## Table: work function and density of states near the Fermi level of films with (010) faces

This table collects calculated work function and density of states near the Fermi level for 16 films with (010) faces. The calculations used PBEsol and were carried out in SIESTA 5.4.2. All structures had previously been relaxed with LDA.

| crystal | crystal structure | film | work function (eV) | DOS within 0.2 eV of the Fermi level (states/eV per atom) |
|---|---|---|---|---|
| LiMg2Sn(010) | Cm | 8.3 Å | 3.3 | 0.21 |
| Li3AlCoNiO6(010) | – | 8 Å, Ni at the surface | 4.8 | 0.27 |
| PdPTe(010) | Cm | 3.6 Å | 4.7 | 0.41 |
| Ni2SiGe(010) | Pmc2_1 | 16.8 Å | 4.2 | 0.43 |
| NiAuSn8(010) | C222 | 17.1 Å | 4.0 | 0.43 |
| InSb(010) | Pmmn | 17.5 Å | 4.2 | 0.45 |
| NiMo2B2(010) | Immm | 9.0 Å | 5.1 | 0.47 |
| ZrAs2(010) | Pnma | 5.5 Å | 4.3 | 0.48 |
| TaVF(010) | Cm | 4.6 Å | 3.3 | 0.50 |
| CaHfPt2(010) | Amm2 | 5.1 Å | 3.3 | 0.57 |
| TiNbO4(010) | Cmmm | 6.7 Å | 4.0 | 0.63 |
| HfTiGe2(010) | Amm2 | 7.5 Å | 3.7 | 0.72 |
| ScCoSi(010) | Pnma | 5.9 Å | 3.9 | 0.91 |
| Ti2CoCu(010) | P2_1/m | 7.5 Å | 3.2 | 1.02 |
| TiMo(010) | Cmmm | 9.2 Å | 4.3 | 1.02 |
| Fe3CoNiPd(010) | Amm2 | 5.3 Å | 4.6 | 1.04 |

At 5.1 eV, the work function of NiMo2B2(010) is the largest in the set. The work function of Ti2CoCu(010), 3.2 eV, is the smallest. In this set, the work function does not follow the density of states near the Fermi level in any clear way. Of the crystals listed, 5 contain nickel. Their mean work function is 4.5 eV, while the others average 3.8 eV.